# Point defects in crystals that contain sulfur: distance to the site's neighbours and change in volume per atom

For 11 point defects in crystals that contain sulfur, the table gives the distance to the site's neighbours and change in volume per atom as obtained from PBE+D3(BJ) calculations carried out with VASP.

```
crystal	crystal structure	defect	mean distance to neighbours (Å)	change in volume (%)
NbWSe3S	P3m1	Ta-doped, cell of 24 atoms	2.5737	0.947
Sn2Se3S	P2/m	25% Sb	2.7083	0.935
ZrSnS4	P3m1	12.5% As	2.8225	0.091
TiSnS4	P-3m1	6.25% Cl	2.7016	-0.137
WMo3S8	Pmm2	As-doped, cell of 24 atoms	2.5257	-0.316
Zr2SeS3	P3m1	8.33% As	2.6614	-0.599
ZrHf2S6	P-3m1	As-doped, cell of 36 atoms	2.6845	-0.632
HgS	P3_221	Tl-doped, cell of 24 atoms	2.7557	-0.649
WMoTe2S2	P3m1	25% P	2.4061	-0.650
MoS2	P6_3/mmc	N-doped, cell of 24 atoms	2.0006	-1.420
Hf3Se5S	P3m1	20% As	2.7263	-3.049
```

If the crystals are sorted by distance to the site's neighbours, their change in volume per atom shows no clear pattern. If we separate the 3 crystals that contain tin from the others, their mean change in volume per atom is 0.296 % against -0.796 %. The change in volume per atom ranges from -3.049 % for Hf3Se5S with 20% As to 0.947 % for Ta-doped NbWSe3S.